Crystals that contain oxygen: calculated formation energy, mean nearest-neighbour distance, effective electron mass and density

Calculations with PBE in VASP 6.6.1 yielded the formation energy, mean nearest-neighbour distance, effective electron mass and density of 12 crystals that contain oxygen, which are listed below.

```
crystal	structure	formation energy (eV/atom)	mean nearest-neighbour distance (Å)	electron mass (mₑ)	density (g/cm³)
Mg2AlGaIn2O8	Pm	-2.212	1.976	0.3	5.059
TaNbP2O10	P4mm	-2.545	1.612	1.6	4.746
HfZn2SnO6	Cm	-2.084	1.986	0.3	6.815
LuScAl2O6	P3m1	-3.061	1.910	0.4	5.072
YAlGa2O6	R3	-2.492	1.964	0.3	5.508
Na2GeO3	Cmc2_1	-1.799	1.963	0.4	3.161
ZrTiO4	P4/nbm	-3.217	1.932	3.2	5.220
NaZr2BiO6	P4/mmm	-2.498	2.228	0.4	5.985
LaHf2AgO6	P4/mmm	-2.978	2.209	0.4	8.433
LuSc2BiO6	R32	-2.831	2.131	0.6	7.264
HfO2	fluorite	-3.480	2.196	0.8	10.712
La3AlO6	P3m1	-3.027	2.257	0.7	5.995
```

The highest density in the table is that of HfO2, at 10.712 g/cm³, whereas Na2GeO3, at 3.161 g/cm³, has the lowest. For most of the crystals, a larger mean nearest-neighbour distance goes together with a higher density. One departure from the trend involves NaZr2BiO6 and LuSc2BiO6: NaZr2BiO6 has the larger mean nearest-neighbour distance of the two (2.228 Å versus 2.131 Å) but the lower density (5.985 g/cm³ versus 7.264 g/cm³). La3AlO6 and HfO2 likewise do not follow the tendency. With 2.257 Å, the mean nearest-neighbour distance of La3AlO6 is larger than the 2.196 Å of HfO2, but its density (5.995 g/cm³) is lower than that of HfO2 (10.712 g/cm³). The mean density is 8.653 g/cm³ for the 3 crystals that contain hafnium and 5.334 g/cm³ for the rest of the set.